We calculated the lattice parameter a, maximum atomic spin moment and density of 7 crystals of space group P3m1 that contain selenium. The method was PBE+D3(BJ), and the program was VASP. The results are in the table. The mean atomic mass in the table followed directly from each formula.

| crystal | a (Å) | max. spin moment of an atom (μB) | mean atomic mass (u) | density (g/cm³) |
|---|---|---|---|---|
| TiPt4Te5Se5 | 3.8790 | 0.23 | 124.07 | 9.17 |
| NbRe3Se4S4 | 3.2811 | 0.29 | 91.31 | 8.12 |
| VReTeSe3 | 3.3852 | 0.63 | 100.28 | 8.09 |
| VW3Se3S5 | 3.1984 | 0.73 | 83.31 | 7.65 |
| Nb2Mo2Te3Se5 | 3.4226 | 0.27 | 96.28 | 7.25 |
| NbMoTeSe3 | 3.3925 | 0.26 | 92.23 | 7.12 |
| V2Te3Se | 3.4773 | 0.84 | 93.94 | 6.86 |

A higher mean atomic mass generally went with a larger lattice parameter a. This was a tendency, not a strict rule. Compare VReTeSe3 with V2Te3Se. The mean atomic mass of VReTeSe3 was 100.28 u, that of V2Te3Se was 93.94 u. The lattice parameter a came to 3.3852 Å and 3.4773 Å. So the lattice parameter a of VReTeSe3 was smaller, against the tendency. The largest lattice parameter a belonged to TiPt4Te5Se5. It came to 3.8790 Å. The smallest belonged to VW3Se3S5, at 3.1984 Å.